## Table of surface energy and band gap for films with (11-20) faces

Listed here are 9 films with (11-20) faces with their surface energy and band gap. The values were calculated with PBEsol, using VASP 6.6.1.

```
crystal,crystal structure,film,surface energy (J/m²),band gap (eV)
Al6NiPt3(11-20),P3m1,6.2 Å,1.646,0.000
SrAl2InSb(11-20),P3m1,9.0 Å,0.539,0.000
La2CCl(11-20),R-3m,3.8 Å,0.798,0.000
Al3NiPt(11-20),P3m1,8.2 Å,1.711,0.000
CdGeAsP(11-20),R3m,8.2 Å,0.466,0.434
Ga3AsP2(11-20),P3m1,7.8 Å,0.780,1.033
NaS(11-20),P6_3/mmc,11.1 Å,0.431,1.208
Mg2AsCl(11-20),R3m,4.4 Å,0.326,1.645
LiAgCl2(11-20),R-3m,7.4 Å,0.302,2.535
```

As a rule, though not without exceptions, the crystals whose band gap is larger have the lower surface energy. The tendency does not hold for Ga3AsP2(11-20) and SrAl2InSb(11-20). With a band gap of 1.033 eV, Ga3AsP2(11-20) exceeds SrAl2InSb(11-20) (0.000 eV), while its surface energy of 0.780 J/m² is higher than the 0.539 J/m² of SrAl2InSb(11-20).

A mean surface energy of 1.299 J/m² is found for the 3 crystals that contain aluminium, and one of 0.517 J/m² for the remainder. The surface energy is highest for Al3NiPt(11-20) and lowest for LiAgCl2(11-20), the two values being 1.711 J/m² and 0.302 J/m².